The table lists maximum zone-centre phonon frequency without LO shift and transverse speed of sound for 10 crystals that contain cadmium, calculated with PBEsol in the unnamed code.

```json
[
  {"crystal": "CdHg2SeS2", "structure": "Cmc2_1", "max. phonon at Γ, no LO shift (cm⁻¹)": 281, "transverse speed of sound (km/s)": 1.48},
  {"crystal": "Cd6Te3SeS2", "structure": "P31m", "max. phonon at Γ, no LO shift (cm⁻¹)": 263, "transverse speed of sound (km/s)": 1.59},
  {"crystal": "MgCd2HgSe4", "structure": "I-42m", "max. phonon at Γ, no LO shift (cm⁻¹)": 279, "transverse speed of sound (km/s)": 1.61},
  {"crystal": "TaGaCd2P4", "structure": "Pmm2", "max. phonon at Γ, no LO shift (cm⁻¹)": 397, "transverse speed of sound (km/s)": 1.81},
  {"crystal": "Zn2Cd2TeS3", "structure": "P3m1", "max. phonon at Γ, no LO shift (cm⁻¹)": 321, "transverse speed of sound (km/s)": 1.98},
  {"crystal": "CdCu2SnSe3S", "structure": "Cm", "max. phonon at Γ, no LO shift (cm⁻¹)": 305, "transverse speed of sound (km/s)": 1.99},
  {"crystal": "ZnCdSeS", "structure": "Pmm2", "max. phonon at Γ, no LO shift (cm⁻¹)": 269, "transverse speed of sound (km/s)": 2.09},
  {"crystal": "SrCd2F6", "structure": "P-3m1", "max. phonon at Γ, no LO shift (cm⁻¹)": 364, "transverse speed of sound (km/s)": 2.29},
  {"crystal": "CdCu2SiSeS3", "structure": "Cm", "max. phonon at Γ, no LO shift (cm⁻¹)": 488, "transverse speed of sound (km/s)": 2.49},
  {"crystal": "ZnCdO2", "structure": "P4/mmm", "max. phonon at Γ, no LO shift (cm⁻¹)": 472, "transverse speed of sound (km/s)": 2.67}
]
```

The maximum zone-centre phonon frequency without LO shift ranges from 263 cm⁻¹ for Cd6Te3SeS2 to 488 cm⁻¹ for CdCu2SiSeS3. Transverse speed of sound and maximum zone-centre phonon frequency without LO shift tend to move together here. Crystals with a higher transverse speed of sound mostly show a higher maximum zone-centre phonon frequency without LO shift. The tendency does not hold for ZnCdSeS compared with TaGaCd2P4. With transverse speed of sound values of 2.09 km/s and 1.81 km/s, their maximum zone-centre phonon frequencies without LO shift are 269 cm⁻¹ and 397 cm⁻¹, so the maximum zone-centre phonon frequency without LO shift of ZnCdSeS is lower.